## Computed density, volume per atom and formation energy of crystals that contain tungsten

This log entry collects the density, volume per atom and formation energy of 11 crystals that contain tungsten, calculated at the PBE level in VASP 6.6.1. For reference, the mean atomic mass is read off the formula rather than calculated.

| crystal | mean atomic mass (u) | density (g/cm³) | volume per atom (Å³) | formation energy (eV/atom) |
|---|---|---|---|---|
| WGe2O6 (C222) | 47 | 3.805 | 20.61 | −1.513 |
| VWMoSi6 (Fmm2) | 55 | 6.875 | 13.40 | −0.419 |
| TiTa2WO8 (Pm) | 60 | 8.628 | 11.57 | −2.512 |
| Sr2CuWS6 (Fm-3m) | 61 | 4.697 | 21.74 | −0.821 |
| Al3W (I4/mmm) | 66 | 7.233 | 15.20 | −0.101 |
| NbCr2WN2 (P4/nmm) | 68 | 10.290 | 10.99 | −0.467 |
| CrWP2 (P3m1) | 74 | 9.139 | 13.53 | −0.449 |
| TaWMoC3 (P3m1) | 83 | 12.816 | 10.73 | −0.109 |
| Hf2WMoN4 (P-6m2) | 87 | 13.183 | 10.91 | −0.813 |
| Ta2W3MoN6 (P3m1) | 91 | 12.255 | 12.35 | −0.285 |
| NbW6 (C2/m) | 171 | 17.327 | 16.37 | −0.041 |

The highest density in the table belongs to NbW6 (17.327 g/cm³), the lowest density to WGe2O6 (3.805 g/cm³). On the whole, mean atomic mass and density rise together. Where the mean atomic mass is higher, the density is mostly higher too. Compared with VWMoSi6, Sr2CuWS6 has a higher mean atomic mass, 61 u against 55 u, and nevertheless a lower density, 4.697 g/cm³ against 6.875 g/cm³. Density of Sr2CuWS6 is below that of VWMoSi6 in spite of heavier atoms, because each atom of Sr2CuWS6 occupies more volume, 21.74 Å³ versus 13.40 Å³.